Ionisation energy and minimum direct gap computed for films that contain indium

Listed below are 11 films that contain indium together with their ionisation energy and minimum direct gap. All values were obtained from PBEsol calculations performed in VASP.

```
crystal             crystal structure                    film  ionisation energy (eV)  minimum direct gap (eV)
AlInSe3(11-20)                    R3c                   6.6 Å                    5.66                     0.74
InN(11-20)                   wurtzite                   7.1 Å                    5.43                     0.67
AlInAsP(100)                   Pmn2_1                   8.2 Å                    5.40                     1.35
Al2In3P5(100)                   I-4m2                   8.1 Å                    5.32                     1.44
GaInP2(11-20)                     R3m                   6.0 Å                    5.30                     0.67
AlGa2In3As3P3(010)                 Cm                   6.1 Å                    5.25                     0.50
AlIn2N3(010)                     Imm2                  10.2 Å                    5.16                     0.75
InBAsN(11-20)                     R3m                   6.9 Å                    4.75                     0.40
ScAlInN3(010)                    Imm2                   8.9 Å                    4.40                     1.60
Al2InB3N6(11-20)                    –  9 Å, In at the surface                    4.25                     0.92
YScInN3(11-20)                   P3m1                   6.6 Å                    3.84                     0.90
```

Within the present data, the minimum direct gap gives little indication of the ionisation energy. Separating the 6 crystals that contain nitrogen from the others gives mean values of the ionisation energy of 4.64 eV and 5.39 eV, respectively.